# Crystals of space group R-3m: calculated volume per atom, elastic constant C13, formation energy and elastic constant C44

For 14 crystals of space group R-3m, the volume per atom, elastic constant C13, formation energy and elastic constant C44 listed in the table are results of calculations carried out with MACE 0.3.16 at the MACE-MPA-0 level.

| crystal | volume per atom (Å³) | C13 (GPa) | formation energy (eV/atom) | C44 (GPa) |
|---|---|---|---|---|
| Al2NiB6 | 8.23 | 109.43 | 0.03 | 13.09 |
| Ti3AlN4 | 9.35 | 143.01 | -1.60 | 154.37 |
| TaCrN2 | 9.55 | 247.77 | -0.69 | 105.23 |
| Ti3NbC4 | 10.48 | 166.60 | -0.81 | 220.06 |
| Zn2Al3InO8 | 10.65 | 97.65 | -2.45 | 71.91 |
| LiAsO2 | 11.10 | 41.30 | -1.31 | 22.38 |
| In2CN | 13.54 | 75.13 | 0.90 | 46.67 |
| CuMo | 14.12 | 130.88 | 0.35 | 52.39 |
| Al3Co | 14.17 | 58.44 | -0.17 | 41.81 |
| Ti4FeCuIr2 | 14.59 | 119.71 | -0.59 | 44.95 |
| Fe3Ru3S8 | 15.75 | 107.72 | -0.30 | 52.91 |
| RbBiO2 | 19.30 | 36.50 | -1.41 | 29.23 |
| Y4GaAgHg2 | 24.77 | 39.51 | -0.49 | 21.00 |
| Cs4TiSnI12 | 47.53 | 4.33 | -1.20 | 2.80 |

The data suggest that the elastic constant C13 is generally higher in crystals whose elastic constant C44 is higher. One departure from the trend concerns Al3Co and Al2NiB6. Although the elastic constant C44 of Al3Co is higher, at 41.81 GPa compared with 13.09 GPa, its elastic constant C13 is lower, 58.44 GPa against 109.43 GPa. The highest elastic constant C44 in the set belongs to Ti3NbC4 (220.06 GPa), and the lowest to Cs4TiSnI12 (2.80 GPa).